# Mean nearest-neighbour distance, surface energy, ionisation energy and minimum direct gap for a set of films that contain fluorine

This table holds calculated values of the mean nearest-neighbour distance, surface energy, ionisation energy and minimum direct gap for 9 films that contain fluorine, obtained with LDA in GPAW 26.7.0.

```
crystal         crystal structure    film  mean nearest-neighbour distance (Å)  surface energy (J/m²)  ionisation energy (eV)  minimum direct gap (eV)
CdF2(110)                fluorite   9.4 Å                                 2.25                    0.8                     7.6                    3.074
SrF2(110)                fluorite   8.0 Å                                 2.39                    0.7                     6.9                    5.758
NaYF4(11-20)                 R-3m   3.8 Å                                 2.12                    0.5                     8.3                    6.536
BaCuTeF(100)               P4/nmm   4.3 Å                                 2.52                    0.5                     3.7                    0.816
NaBiF4(11-20)                R-3m   6.0 Å                                 2.22                    0.4                     6.3                    3.762
NaF(001)                rock salt   4.5 Å                                 2.25                    0.4                     7.2                    5.797
Cs2ZrF6(10-10)              P-3m1  16.1 Å                                 2.20                    0.2                     7.6                    6.878
RbF(001)                rock salt  10.9 Å                                 2.69                    0.2                     6.1                    5.236
SnF2(111)                fluorite  16.7 Å                                 2.32                    0.2                     5.6                    3.136
```

The ionisation energy and the mean nearest-neighbour distance largely run against each other: a higher ionisation energy usually comes with a smaller mean nearest-neighbour distance. The tendency does not hold for CdF2(110) and NaBiF4(11-20). With 7.6 eV against 6.3 eV, CdF2(110) has the higher ionisation energy, yet its mean nearest-neighbour distance is larger: 2.25 Å against 2.22 Å. The ionisation energy is highest for NaYF4(11-20), at 8.3 eV, and lowest for BaCuTeF(100), at 3.7 eV.